Listed here are net spin moment per atom and formation energy for 9 crystals that contain cobalt. They were obtained from calculations with VASP 6.6.1 at the PBE level.

| crystal | net moment per atom (μB) | formation energy (eV/atom) |
|---|---|---|
| MgCo4O5 (R3m) | 1.137 | -1.067 |
| Co2NiRhP2 (P-62m) | 0.135 | -0.464 |
| Hf3Co3Sb4 (I-43d) | 0.017 | -0.448 |
| Mn4CrCo10Si5 (R-3m) | 1.200 | -0.419 |
| TaCrCo (Amm2) | 0.000 | -0.182 |
| Zr2Co21C6 (Fm-3m) | 0.620 | -0.023 |
| Y3Cr6Co7C2 (P6/mmm) | 0.264 | 0.036 |
| AlCo2Cu3 (Fd-3m) | 0.252 | 0.109 |
| CoAgPdPt (Pmmm) | 0.669 | 0.128 |

The formation energy and the net spin moment per atom show no consistent trend with respect to each other here. In this table the formation energy is highest for CoAgPdPt and lowest for MgCo4O5, with values of 0.128 eV/atom and -1.067 eV/atom.